Volume per atom, formation energy and density for crystals that contain tantalum

Set: 12 crystals that contain tantalum. Quantities: volume per atom, formation energy and density. Source: PBE+D3(BJ) calculations in VASP.

```
crystal	structure	volume per atom (Å³)	formation energy (eV/atom)	density (g/cm³)
TaMo3TeS7	Cm	18.5	-0.9446	6.2
TaMo2SnSe3S5	P3m1	19.7	-0.6625	6.2
Ta2Se3S	R3m	20.7	-0.8971	8.5
TaPt3Se8	P2/m	21.1	-0.4008	9.2
Ta4WS8	P-3m1	17.2	-1.0128	8.7
TaBiSe4	P-6m2	24.2	-0.3229	8.1
TaNb2VO10	Pm	12.3	-2.5627	5.6
TaPF	P3m1	16.5	-0.9730	7.8
TaMoSe4	Cm	20.2	-0.7361	8.1
TaPt4S10	C2/m	18.2	-0.5385	7.8
TaSbF8	Cmmm	14.7	-2.6735	5.2
TaWSe2S2	P3m1	19.3	-0.8510	8.4
```

A larger volume per atom usually goes with a higher formation energy in this table. Compare Ta2Se3S and TaPt4S10. Ta2Se3S has the larger volume per atom, 20.7 Å³ against 18.2 Å³. Its formation energy, -0.8971 eV/atom, is still lower than the -0.5385 eV/atom of TaPt4S10. The formation energy is highest for TaBiSe4 and lowest for TaSbF8. The two values are -0.3229 eV/atom and -2.6735 eV/atom. Mean formation energy: -0.6451 eV/atom for the 6 crystals that contain selenium, -1.4508 eV/atom for the others.